Volume per atom and bulk modulus calculated for crystals that contain barium

For 10 crystals that contain barium, we calculated the volume per atom and bulk modulus with r2SCAN+D3(BJ)-ATM, using the unnamed plane-wave code. The results are collected in the table below. The mean atomic mass is given for reference and follows from the formula, not from the calculations.

<table>
<tr><th>crystal</th><th>volume per atom (Å³)</th><th>mean atomic mass (u)</th><th>bulk modulus (GPa)</th></tr>
<tr><td>Ba2AlSbO6 (P4/mmm)</td><td>12.754</td><td>51.9</td><td>159.5</td></tr>
<tr><td>Ba2TaAlO6 (P4/mmm)</td><td>12.781</td><td>57.9</td><td>176.7</td></tr>
<tr><td>Ba2NbAlO6 (P4/mmm)</td><td>12.790</td><td>49.1</td><td>173.3</td></tr>
<tr><td>Ba2ZrHfO6 (P4/mmm)</td><td>14.639</td><td>64.0</td><td>169.9</td></tr>
<tr><td>BaLi2GeSe4 (I-42m)</td><td>25.395</td><td>67.5</td><td>37.7</td></tr>
<tr><td>BaLiAgGeSe4 (I-4)</td><td>25.846</td><td>80.1</td><td>40.5</td></tr>
<tr><td>BaAg2GeSe4 (I222)</td><td>26.530</td><td>92.7</td><td>39.5</td></tr>
<tr><td>KBa4P3O (I4/mcm)</td><td>29.123</td><td>77.5</td><td>35.3</td></tr>
<tr><td>KBa4Sb3O (I4/mcm)</td><td>36.068</td><td>107.7</td><td>28.9</td></tr>
<tr><td>KBa4Bi3O (I4/mcm)</td><td>37.678</td><td>136.8</td><td>26.6</td></tr>
</table>

- In general, the volume per atom is smaller where the bulk modulus is higher, with some exceptions.
- Compared with Ba2AlSbO6, Ba2NbAlO6 has a higher bulk modulus (173.3 GPa versus 159.5 GPa) but a volume per atom that is larger (12.790 Å³ versus 12.754 Å³), contrary to the general tendency.
- The 3 crystals that contain aluminium have a mean bulk modulus of 169.8 GPa, the others one of 54.1 GPa.